Calculated formation energy, net spin moment per atom and lattice parameter a of crystals of space group Im-3m that contain cobalt

Below are 13 crystals of space group Im-3m that contain cobalt, each with its formation energy, net spin moment per atom and lattice parameter a as calculated with PBE+U in VASP 6.6.1.

| crystal | formation energy (eV/atom) | net moment per atom (μB) | a (Å) |
|---|---|---|---|
| Co3BiF12 | -2.282 | 0.25 | 8.074 |
| K4CoNi3F12 | -2.673 | 0.05 | 8.157 |
| Gd4Co7Ge6 | -0.487 | 1.71 | 8.202 |
| Rb4MgCo3F12 | -2.846 | 0.15 | 8.320 |
| Cs4Co3NiF12 | -2.586 | 0.05 | 8.540 |
| Cs4MgCo3F12 | -2.777 | 0.45 | 8.541 |
| Gd4Ga12Co | -0.534 | 0.00 | 8.647 |
| Gd3Co6Ge2 | -0.324 | 1.60 | 8.875 |
| Gd3Ga2Co6 | -0.277 | 1.53 | 8.942 |
| Gd3Al2Co6 | -0.288 | 1.56 | 8.950 |
| Eu3Ga2Co6 | 0.005 | 1.34 | 9.084 |
| Eu3Al2Co6 | 0.017 | 1.40 | 9.086 |
| Eu4CoSn12 | -0.377 | 1.74 | 9.716 |

A larger lattice parameter a tends to go with a higher formation energy in this table. The tendency does not hold between Rb4MgCo3F12 and Co3BiF12: the lattice parameter a is 8.320 Å for Rb4MgCo3F12 and 8.074 Å for Co3BiF12, but the formation energy is -2.846 eV/atom for Rb4MgCo3F12 and -2.282 eV/atom for Co3BiF12, so Rb4MgCo3F12 has the lower formation energy. Likewise, Cs4MgCo3F12 reaches a larger lattice parameter a than Gd4Co7Ge6, 8.541 Å compared with 8.202 Å, while its formation energy is lower, with -2.777 eV/atom for Cs4MgCo3F12 and -0.487 eV/atom for Gd4Co7Ge6. Calculations of this kind do not show whether all of these crystals can be made, and some of them exist only on paper.